The table below lists the formation energy and density of states near the Fermi level of 10 crystals that contain silver, calculated with PBEsol in GPAW 26.7.0. The mean atomic mass listed in the table is not a result of the calculations but follows directly from the chemical formula.

| crystal | structure | formation energy (eV/atom) | mean atomic mass (u) | DOS within 0.2 eV of the Fermi level (states/eV per atom) |
|---|---|---|---|---|
| NiCu4Ag | R-3m | 0.5143 | 70.1 | 0.5 |
| In2Ag2Sn | Cm | 0.0331 | 112.8 | 0.4 |
| In4Ag3Bi | Pm | 0.0111 | 124.0 | 0.4 |
| InAg | R-3m | 0.0069 | 111.3 | 0.4 |
| Ga2Ag | I4/mmm | -0.0071 | 82.4 | 0.4 |
| AgAu4PdSn2 | R3m | -0.1349 | 154.9 | 0.3 |
| LiAg2As | Heusler | -0.1799 | 74.4 | 0.1 |
| AgPt3B | P6/mmm | -0.1872 | 140.8 | 0.3 |
| InAgO | Cmme | -0.2832 | 79.6 | 0.1 |
| HfAgGe | I4/mmm | -0.4456 | 119.7 | 0.2 |

The highest formation energy in the table belongs to NiCu4Ag, at 0.5143 eV/atom, while the lowest is that of HfAgGe, at -0.4456 eV/atom. In most cases, a higher density of states near the Fermi level is accompanied by a higher formation energy. Compared with LiAg2As, HfAgGe has the higher density of states near the Fermi level (0.2 states/eV per atom against 0.1 states/eV per atom) and nevertheless the lower formation energy (-0.4456 eV/atom against -0.1799 eV/atom), contrary to the tendency.